The densities of states near the Fermi level of 7 crystals that contain oxygen are listed below. They were computed with Quantum ESPRESSO, using LDA. The structures used here come from an earlier relaxation with r2SCAN+rVV10. Unlike the other columns, the mean atomic mass comes from the formula alone.

| crystal | DOS within 0.2 eV of the Fermi level (states/eV per atom) | mean atomic mass (u) |
|---|---|---|
| CuSn3O4 (P4mm) | 0.22 | 60.46 |
| TiBrO (Pmmn) | 0.56 | 47.92 |
| MgCdO2 (P4/nmm) | 0.12 | 42.18 |
| NiO2 (rutile) | 0.98 | 30.23 |
| NiO2 (fluorite) | 0.76 | 30.23 |
| NiO2 (I4_1/amd) | 0.76 | 30.23 |
| CoH2O2 (P-3m1) | 0.90 | 18.59 |

Of all crystals in the table, NiO2 (rutile) has the highest density of states near the Fermi level, at 0.98 states/eV per atom. The lowest density of states near the Fermi level belongs to MgCdO2, at 0.12 states/eV per atom. Crystals with a higher density of states near the Fermi level mostly have a lower mean atomic mass. There are exceptions. The tendency fails for CuSn3O4 and MgCdO2. Of the two, CuSn3O4 has the higher density of states near the Fermi level, with 0.22 states/eV per atom against 0.12 states/eV per atom. But the mean atomic mass of CuSn3O4 is higher: 60.46 u against 42.18 u. The 3 crystals that contain nickel have a mean density of states near the Fermi level of 0.83 states/eV per atom. For the others, the mean is 0.45 states/eV per atom.